## Reading a table of crystals of four elements: volume per atom, Poisson's ratio, transverse speed of sound and formation energy

The volume per atom, Poisson's ratio, transverse speed of sound and formation energy of 10 crystals of four elements appear in the table that follows. They come from calculations with MACE-MPA-0, carried out in MACE.

```
crystal              volume per atom (Å³)  Poisson's ratio  transverse speed of sound (km/s)  formation energy (eV/atom)
CdSnTeS (R3m)                        27.1            0.394                             1.113                     -0.3687
ScTaGa2Ag2 (Pmc2_1)                  17.8            0.350                             2.082                     -0.1691
La4TeS3O4 (Cm)                       20.6            0.332                             2.423                     -2.6936
Al3Pd3PtGe (R3)                      14.8            0.326                             2.428                     -0.8271
LuY2ScO6 (R3)                        13.7            0.293                             3.430                     -3.7054
Zr2HfTa5Si4 (Cmm2)                   17.2            0.282                             2.916                     -0.6189
Al3GaInN5 (R3m)                      11.8            0.277                             4.396                     -0.9094
Mn2GaCo4Si (R-3m)                    11.4            0.270                             3.541                     -0.3551
NaSn2BiO6 (C2/m)                     16.9            0.259                             2.229                     -1.5732
KMgHBr2 (Pmmm)                       23.9            0.234                             2.377                     -1.2644
```

As a general tendency, where the volume per atom is larger, the transverse speed of sound is lower. Compare La4TeS3O4 with NaSn2BiO6. The volume per atom of La4TeS3O4 is larger (20.6 Å³ against 16.9 Å³), while its transverse speed of sound is higher (2.423 km/s against 2.229 km/s). The 3 crystals that contain gallium have a mean transverse speed of sound of 3.340 km/s, while the others average 2.417 km/s.